Minimum optical phonon frequency, maximum zone-centre phonon frequency without LO shift, density and mean nearest-neighbour distance for crystals of space group I4mm

I computed minimum optical phonon frequency, maximum zone-centre phonon frequency without LO shift, density and mean nearest-neighbour distance for 11 crystals of space group I4mm with PET-OMat-S, using UPET 0.3.1. The results are in the table.

```
crystal	min. optical phonon at Γ (cm⁻¹)	max. phonon at Γ, no LO shift (cm⁻¹)	density (g/cm³)	mean nearest-neighbour distance (Å)
YInBN3	-345	1107.30	5.4	1.691
TaSbO5	-146	985.81	4.8	1.914
WSnO5	-148	983.39	4.7	1.886
ScAlInN3	-168	688.40	5.7	2.086
Ti2VMo2N5	-118	650.06	7.0	2.091
TaCrN2	138	582.50	9.5	2.074
LaNi2SiPb	-35	337.68	8.5	2.530
TaVSe5	-75	277.35	3.9	2.379
Cs2ScInBrCl5	-37	266.87	3.2	2.864
NaRhGe3	85	227.01	5.7	2.611
YNbPd	110	190.09	7.6	2.890
```

Crystals with a higher minimum optical phonon frequency mostly have a lower maximum zone-centre phonon frequency without LO shift. Compare TaCrN2 and Cs2ScInBrCl5. The minimum optical phonon frequency of TaCrN2 is higher (138 cm⁻¹ against -37 cm⁻¹), but its maximum zone-centre phonon frequency without LO shift, 582.50 cm⁻¹, is higher than that of Cs2ScInBrCl5, 266.87 cm⁻¹.

Negative values in the table stand for imaginary frequencies. Where one appears, I take the structure to be unstable in this form. I cannot tell from these calculations whether every crystal here can be made. Some of them exist only on paper.